## Calculated linear thermal expansion coefficient at 300 K and Poisson's ratio of crystals of space group I4/mmm

This table collects linear thermal expansion coefficient at 300 K and Poisson's ratio for 14 crystals of space group I4/mmm, all obtained from PBEsol calculations in VASP 6.6.1.

| crystal | linear thermal expansion at 300 K (×10⁻⁶/K) | Poisson's ratio |
|---|---|---|
| Ti2VCN2 | 6.9 | 0.226 |
| CaFe2As2 | 12.5 | 0.235 |
| TaGa3 | 11.5 | 0.246 |
| Ba2Hg | 17.7 | 0.251 |
| SrFe2As2 | 12.5 | 0.258 |
| YNi2P2 | 11.3 | 0.258 |
| SrCu2Ge2 | 16.0 | 0.267 |
| BaFe2As2 | 10.0 | 0.268 |
| V2Sn | 8.6 | 0.284 |
| NbW2 | 4.7 | 0.305 |
| TlCu2Se2 | 27.1 | 0.313 |
| CaPd2P2 | 13.8 | 0.319 |
| ScAg2 | 13.5 | 0.328 |
| HfAu2 | 10.0 | 0.397 |

The Poisson's ratio does not follow the linear thermal expansion coefficient at 300 K in any clear way here.